Calculated mean nearest-neighbour distance and band gap of films that contain arsenic

Calculations with PBE in GPAW yield the mean nearest-neighbour distance and band gap of the 11 films that contain arsenic in the table.

| crystal | crystal structure | film | mean nearest-neighbour distance (Å) | band gap (eV) |
|---|---|---|---|---|
| K2PdAs2(100) | Cmcm | 9.9 Å | 2.81 | 0.000 |
| In2SbAs(100) | Pmn2_1 | 6.8 Å | 2.72 | 0.447 |
| Ga5InAs6(010) | Cm | 6.2 Å | 2.50 | 0.382 |
| Ga4InAs5(100) | Imm2 | 8.3 Å | 2.50 | 1.064 |
| GeAs(100) | I4mm | 5.6 Å | 2.50 | 0.000 |
| AlAs(110) | zinc blende | 12.2 Å | 2.47 | 1.030 |
| Li2Zn2AsP(11-20) | R3m | 6.2 Å | 2.46 | 0.746 |
| Mo2AsP(010) | Pmc2_1 | 19.2 Å | 2.46 | 0.000 |
| LiBeAs(100) | P4/nmm | 5.6 Å | 2.36 | 0.493 |
| CoNiSi2As2(11-20) | R3m | 4.1 Å | 2.27 | 0.000 |
| AlBAs2(110) | C2/m | 10.5 Å | 2.08 | 0.000 |

In this table, the band gap and the mean nearest-neighbour distance show no clear connection.